## Computed minimum direct gaps of crystals that contain tantalum

Here are the calculated minimum direct gaps for 17 crystals that contain tantalum, obtained with HSE06 in the unnamed plane-wave code. Before these calculations, the structures were relaxed with r2SCAN, a different method. The mean atomic mass column comes from the formula, not from the calculations.

```
crystal            structure  mean atomic mass (u)  minimum direct gap (eV)
LaTaSe4               Cmc2_1                 106.0                    0.578
TaNbAs2O10                Pm                  41.7                    2.159
TaCd2N3                 C2/m                  74.6                    2.211
TaNbO5                  Cmmm                  50.6                    2.695
Ta2MoO8                 Cmm2                  53.3                    2.782
TaVMoO8                   Cm                  41.4                    2.792
TaAgO3                 Fd-3m                  67.4                    3.175
Ba2TaBiO6                R-3                  76.1                    3.646
RbTaO3      cubic perovskite                  62.9                    3.880
KTaO3       cubic perovskite                  53.6                    4.188
LaTa3O9                 Pnma                  63.5                    4.340
LaTaO4                Cmc2_1                  64.0                    5.026
Ca2TaAlO6              Fm-3m                  38.4                    5.209
TaInO4                  P2/c                  60.0                    5.509
LaTaO4                  P2/c                  64.0                    5.827
LaTaO4                  C2/c                  64.0                    5.872
Ba3Ta2O8                R-3m                  69.4                    6.112
```

Of the crystals in the table, Ba3Ta2O8 has the largest minimum direct gap, 6.112 eV, and LaTaSe4 the smallest minimum direct gap, 0.578 eV. The minimum direct gap does not follow the mean atomic mass in any clear way in this set.